### Calculated surface energy and mean nearest-neighbour distance of films with (010) faces that contain tin

The table lists the surface energy and mean nearest-neighbour distance of 9 films with (010) faces that contain tin, calculated with MACE-MPA-0 in MACE.

| crystal | crystal structure | film | surface energy (J/m²) | mean nearest-neighbour distance (Å) |
|---|---|---|---|---|
| SnSiO4(010) | Cmmm | 16.3 Å | 1.13 | 1.8621 |
| GeSnO4(010) | P2_1/c | 4.7 Å | 0.91 | 1.8857 |
| GeSn2N4(010) | P2_1/m | 5.0 Å | 1.38 | 1.9199 |
| Ag3SnP7(010) | P2_1/m | 16.5 Å | 0.62 | 2.3030 |
| Ni3Ag2Sn2(010) | Cm | 10.0 Å | 0.94 | 2.5549 |
| NiCuAgSn(010) | P2_1/m | 6.5 Å | 0.84 | 2.6214 |
| Mg3SnPb2Se6(010) | C2/m | 6.2 Å | 0.40 | 2.7585 |
| CdSn2Te2Se(010) | P2_1/m | 6.6 Å | 0.29 | 2.8070 |
| CdAuSn8(010) | C222 | 11.8 Å | 0.37 | 2.9022 |

Of all entries, GeSn2N4(010) reaches the highest surface energy (1.38 J/m²), while CdSn2Te2Se(010) shows the lowest (0.29 J/m²). Where the surface energy is higher, the mean nearest-neighbour distance is mostly smaller. GeSn2N4(010) departs from this tendency: its surface energy is higher than that of SnSiO4(010) (1.38 J/m² against 1.13 J/m²), yet its mean nearest-neighbour distance is larger (1.9199 Å against 1.8621 Å).